Carbon-doped crystals: distance to the site's neighbours, substitution energy and change in volume per atom

This table gives calculated values of the distance to the site's neighbours, substitution energy and change in volume per atom for 9 carbon-doped crystals. All calculations were carried out with LDA in VASP 6.6.1.

```
crystal	crystal structure	defect	mean distance to neighbours (Å)	substitution energy (eV)	change in volume (%)
B2PN	R3m	C-doped, cell of 28 atoms	1.617	-0.92	-4.99
ZnGeN2	R3m	C-doped, cell of 28 atoms	1.947	1.78	-0.18
Al4AsP3	Amm2	C-doped, −1.2% biaxial strain in the (001) plane, cell of 32 atoms	1.975	1.91	-2.79
Al3As2P	Imm2	C-doped, cell of 30 atoms	1.977	2.30	-3.63
TaNbVN3	P3m1	C-doped, cell of 24 atoms	2.141	2.39	0.41
Ga2PN	P-4m2	C-doped, cell of 32 atoms	1.991	2.42	0.11
WSe2	P6_3/mmc	C-doped, cell of 24 atoms	2.019	3.26	-0.71
GaInN2	P3m1	C-doped, +0.75% biaxial strain in the (0001) plane, cell of 36 atoms	2.061	3.89	0.55
AlN	wurtzite	C-doped, cell of 36 atoms	1.942	5.65	0.97
```

If the crystals are compared in pairs, the one with the higher substitution energy usually also has the larger change in volume per atom. The trend does not hold everywhere. Compare C-doped Al3As2P and C-doped ZnGeN2, with a substitution energy of 2.30 eV and 1.78 eV respectively. Although C-doped Al3As2P has the higher substitution energy, its change in volume per atom of -3.63 % is smaller than the -0.18 % found for C-doped ZnGeN2. At the top of the range for substitution energy is C-doped AlN, with 5.65 eV. At the bottom is C-doped B2PN, with -0.92 eV. The 4 crystals that contain phosphorus have a mean substitution energy of 1.43 eV, compared with 3.39 eV for the others.